### Computed density of states near the Fermi level and defect formation energy: point defects in crystals that contain tantalum

LDA calculations in Quantum ESPRESSO give the density of states near the Fermi level and defect formation energy shown below for 10 point defects in crystals that contain tantalum.

| crystal | crystal structure | defect | DOS within 0.4 eV of the Fermi level (states/eV per atom) | defect formation energy (eV) |
|---|---|---|---|---|
| Ta2Si | I4/mcm | H interstitial, cell of 25 atoms | 0.56 | -0.487 |
| TaNbWC3 | I4mm | W-on-Ta antisite, cell of 30 atoms | 0.38 | 1.716 |
| TaMoN2 | P-3m1 | Ta-on-Mo antisite, cell of 36 atoms | 0.35 | -1.223 |
| TaNbC2 | R-3m | Nb-on-Ta antisite, cell of 28 atoms | 0.33 | 0.093 |
| TaNbVC3 | P3m1 | V vacancy, cell of 23 atoms | 0.32 | 5.037 |
| Ta2NbC3 | P-3m1 | Ta-on-Nb antisite, cell of 24 atoms | 0.31 | -0.099 |
| TaNb2N3 | P-6m2 | Ta vacancy, cell of 23 atoms | 0.28 | 4.275 |
| Ta2NbAl9 | C2/m | Ta vacancy, cell of 23 atoms | 0.22 | 2.036 |
| Ta2NbN3 | P-6 | Ta-on-Nb antisite, cell of 36 atoms | 0.11 | -0.036 |
| TaNbN2 | P-6m2 | O interstitial, cell of 37 atoms | 0.08 | -0.069 |

The defect formation energy and the density of states near the Fermi level show no clear relation in this table. The V vacancy in TaNbVC3 shows the highest defect formation energy here (5.037 eV), while the Ta-on-Mo antisite in TaMoN2 shows the lowest (-1.223 eV).

The defects are neutral, and their energies are for atoms exchanged with the pure elements.